Results for effective electron mass and band gap of crystals of space group P3m1

The effective electron mass and band gap of 6 crystals of space group P3m1 have been calculated with PBEsol, using Elk. The results are collected in the following table. The structures used here had been relaxed beforehand with PBE. The mean atomic mass is included for reference and follows from the formula rather than from the calculations.

```
crystal,mean atomic mass (u),electron mass (mₑ),band gap (eV)
B2PN,16.7,0.4,0.30
AlBSbAs,58.6,0.3,0.52
Ga2CS,45.9,0.1,0.95
LiAuCl2,68.7,0.3,1.17
Al3As2P,43.6,0.3,1.31
YAlO3,32.8,0.4,2.54
```

In this set, the band gap and the effective electron mass appear to be unrelated. The 3 crystals that contain aluminium have a mean band gap of 1.46 eV. For the others, the mean is 0.81 eV.